# Crystals of space group Amm2 that contain carbon and their volume per atom and density

For 9 crystals of space group Amm2 that contain carbon, the volume per atom and density were obtained from PBEsol calculations carried out with SIESTA, and the results are collected in the following table. Mean atomic masses are fixed by the chemical formula and therefore require no calculation.

| crystal | volume per atom (Å³) | mean atomic mass (u) | density (g/cm³) |
|---|---|---|---|
| Ta3B2C | 11.82 | 96.1 | 13.50 |
| NbW2CN2 | 10.38 | 83.4 | 13.35 |
| Ta3CS2 | 15.21 | 103.2 | 11.27 |
| Ta3P2C | 15.48 | 102.8 | 11.03 |
| Nb3CN2 | 11.56 | 53.1 | 7.63 |
| Ni2BC | 7.92 | 35.1 | 7.35 |
| Nb3B2C | 11.93 | 52.1 | 7.25 |
| Ti2NbCN2 | 9.99 | 38.1 | 6.33 |
| V3B2C | 9.60 | 31.1 | 5.37 |

The volume per atom ranges from 7.92 Å³ for Ni2BC to 15.48 Å³ for Ta3P2C. As a rule, those crystals whose mean atomic mass is higher also have a volume per atom that is larger. An exception is NbW2CN2 compared with Nb3B2C. Its mean atomic mass is higher: 83.4 u versus 52.1 u. Its volume per atom is smaller: 10.38 Å³ versus 11.93 Å³. Descending one group, as in V3B2C 9.60 Å³, Nb3B2C 11.93 Å³, Ta3B2C 11.82 Å³, the volume per atom neither rises nor falls consistently.